**Computed maximum shift of a host atom and outward shift of the neighbours across point defects in crystals that contain carbon**

This table holds calculated maximum shift of a host atom and outward shift of the neighbours for 19 point defects in crystals that contain carbon. The method was PBEsol, and the program was VASP 6.6.1.

```
crystal     crystal structure                                                                                defect  max. shift of a host atom (Å)  mean outward shift of neighbours (Å)
NbVC                     P3m1                                                    V-on-Nb antisite, cell of 27 atoms                          0.032                                 -0.03
Ti2GaC               P6_3/mmc                                                           C vacancy, cell of 31 atoms                          0.057                                  0.06
Ti2GeC               P6_3/mmc                                                          Ti vacancy, cell of 31 atoms                          0.070                                  0.07
Hf2SnC               P6_3/mmc                                                   Sn-on-Hf antisite, cell of 32 atoms                          0.084                                  0.07
TiTa2NbC4                P2/m                                                          Ti vacancy, cell of 31 atoms                          0.105                                  0.05
SnC                    P6_3mc                                             C vacancy (site 1 of 2), cell of 31 atoms                          0.108                                 -0.06
Ti2CN                    R-3m                                                           C vacancy, cell of 27 atoms                          0.108                                  0.10
Hf2NbC3                I4/mmm                                                          Hf vacancy, cell of 29 atoms                          0.117                                  0.07
TaSiC2                 P6_3mc                                                   Ta-on-Si antisite, cell of 32 atoms                          0.146                                  0.12
TaNb2CN2                P-6m2                Nb vacancy, +1.5% biaxial strain in the (0001) plane, cell of 23 atoms                          0.149                                  0.13
Nb2AlC               P6_3/mmc                                                    Al-on-C antisite, cell of 32 atoms                          0.189                                  0.18
HfSiC2                   P3m1                                            Hf vacancy (site 1 of 3), cell of 35 atoms                          0.199                                 -0.02
TiSiC2                    R3m                                                          Ti vacancy, cell of 27 atoms                          0.204                                  0.03
Hf5Si2C3                 R-3m                                             C vacancy (site 2 of 2), cell of 29 atoms                          0.210                                  0.09
TiSi4C5                   R3m                                            Si vacancy (site 1 of 4), cell of 39 atoms                          0.382                                  0.30
TaNb5C6                   P-6                                            Nb vacancy (site 1 of 4), cell of 35 atoms                          0.487                                  0.49
Si3C                     P3m1  Si vacancy (site 5 of 6), −0.5% biaxial strain in the (0001) plane, cell of 31 atoms                          0.490                                 -0.41
Si5Ge2SnC4                 Cm                                            Si vacancy (site 2 of 5), cell of 23 atoms                          1.877                                 -0.46
VInC2                     R3m                                                           V vacancy, cell of 27 atoms                          3.042                                  0.97
```

The outward shift of the neighbours gives no useful guide to the maximum shift of a host atom for these crystals.